# Results for crystals that contain tellurium: bulk modulus, density and Debye temperature

In Quantum ESPRESSO, we ran PBEsol calculations on 16 crystals that contain tellurium. The table holds the resulting bulk modulus, density and Debye temperature.

\begin{tabular}{lrrrr}
\hline
crystal & structure & bulk modulus (GPa) & density (g/cm³) & elastic Debye temperature (K) \\
\hline
RbKTe & half-Heusler & 13.7 & 3.0 & 131.7 \\
Rb6TeSe2 & Immm & 14.4 & 3.3 & 131.2 \\
Ca2TeSe & P4/mmm & 45.3 & 4.2 & 285.6 \\
Be4Te3S & P-43m & 67.6 & 4.7 & 379.1 \\
Ba2TeS & P4/mmm & 38.0 & 4.8 & 207.7 \\
Cd2TeS & Cm & 48.5 & 5.4 & 176.8 \\
Zn2TeSe & P3m1 & 56.7 & 5.6 & 241.1 \\
Cd4Te2SeS & R3m & 47.7 & 5.6 & 172.4 \\
In2Te5 & I4/m & 20.3 & 6.2 & 161.3 \\
CdTe & P6\_422 & 46.2 & 6.5 & 173.0 \\
MgHg3Te4 & P-43m & 40.2 & 6.9 & 140.1 \\
ZnHg2Te3 & I-4m2 & 45.0 & 7.3 & 155.9 \\
Hg6Te3Se2S & P3m1 & 46.0 & 7.9 & 136.0 \\
Pb4Te3Se & Pm-3m & 47.3 & 8.3 & 189.2 \\
Ag2Te & P2\_1/c & 71.8 & 8.7 & 173.6 \\
HfRuTe & half-Heusler & 159.4 & 11.1 & 296.4 \\
\hline
\end{tabular}

Crystals with a higher bulk modulus tend to have a higher Debye temperature as well. Cd4Te2SeS and Ba2TeS go against this tendency. The bulk modulus is 47.7 GPa for Cd4Te2SeS and 38.0 GPa for Ba2TeS, so it is higher for Cd4Te2SeS, but the Debye temperature of Cd4Te2SeS is lower: 172.4 K compared with 207.7 K. If you split the table into the 3 crystals that contain mercury and the rest, the mean Debye temperature is 144.0 K for the first group and 209.2 K for the second.